We calculated the minimum direct gaps of 9 crystals that contain tin with PBE0@PBE, using GPAW, and list them in the table. Before these calculations, the structures were relaxed with r2SCAN, which is not the method used for the values themselves. Unlike the other columns, the mean atomic mass is not calculated but taken from the chemical formula.

```json
[
  {"crystal": "Cs2GeSnCl6", "structure": "Pm", "minimum direct gap (eV)": 5.20, "mean atomic mass (u)": 67},
  {"crystal": "SrZr2SnO6", "structure": "P4/mmm", "minimum direct gap (eV)": 4.91, "mean atomic mass (u)": 48},
  {"crystal": "HfSnO4", "structure": "I4_1md", "minimum direct gap (eV)": 4.83, "mean atomic mass (u)": 60},
  {"crystal": "Si3Ge2SnN8", "structure": "C2", "minimum direct gap (eV)": 4.66, "mean atomic mass (u)": 33},
  {"crystal": "Hf2SiSnO8", "structure": "Pmmm", "minimum direct gap (eV)": 4.64, "mean atomic mass (u)": 53},
  {"crystal": "HfSnPb2O6", "structure": "P4/mmm", "minimum direct gap (eV)": 4.32, "mean atomic mass (u)": 81},
  {"crystal": "HfSnS4", "structure": "Imma", "minimum direct gap (eV)": 1.84, "mean atomic mass (u)": 71},
  {"crystal": "Ge3Sn2Te3S2", "structure": "Cm", "minimum direct gap (eV)": 1.40, "mean atomic mass (u)": 90},
  {"crystal": "Sn2PbTe2Se", "structure": "P3m1", "minimum direct gap (eV)": 0.93, "mean atomic mass (u)": 130}
]
```

The minimum direct gap and the mean atomic mass largely run against each other: a larger minimum direct gap usually comes with a lower mean atomic mass. Not every pair fits, however. Compared with Si3Ge2SnN8, Cs2GeSnCl6 has the larger minimum direct gap, 5.20 eV against 4.66 eV, and still its mean atomic mass of 67 u is higher than the 33 u of Si3Ge2SnN8. The 4 crystals that contain oxygen have a mean minimum direct gap of 4.67 eV, against 2.81 eV for the others. The largest minimum direct gap belongs to Cs2GeSnCl6 (5.20 eV) and the smallest to Sn2PbTe2Se (0.93 eV).